Below you find the mean nearest-neighbour distance and net spin moment per atom for 9 crystals of space group P3m1. The numbers are calculated values. We used PBEsol in SIESTA 5.4.2.

| crystal | mean nearest-neighbour distance (Å) | net moment per atom (μB) |
|---|---|---|
| Zn5CuO6 | 1.96 | 0.00 |
| Zn5CoO6 | 1.96 | 0.25 |
| MnZn5O6 | 1.98 | 0.41 |
| VGeSnC | 2.14 | 0.37 |
| CoCuSe2 | 2.31 | 0.31 |
| MnCoNi | 2.37 | 1.19 |
| InCoCu | 2.55 | 0.30 |
| MnRhBiAs | 2.58 | 0.98 |
| NiPt2Rh | 2.59 | 0.46 |

The largest net spin moment per atom belongs to MnCoNi (1.19 μB). The smallest net spin moment per atom belongs to Zn5CuO6 (0.00 μB). In most cases a larger mean nearest-neighbour distance goes with a larger net spin moment per atom.

Take InCoCu and MnZn5O6. The mean nearest-neighbour distance of InCoCu is larger, 2.55 Å against 1.98 Å. But its net spin moment per atom is smaller, 0.30 μB against 0.41 μB. Compare MnRhBiAs with NiPt2Rh. The mean nearest-neighbour distance is almost equal (2.58 Å and 2.59 Å). The net spin moment per atom is not: 0.98 μB for MnRhBiAs, 0.46 μB for NiPt2Rh.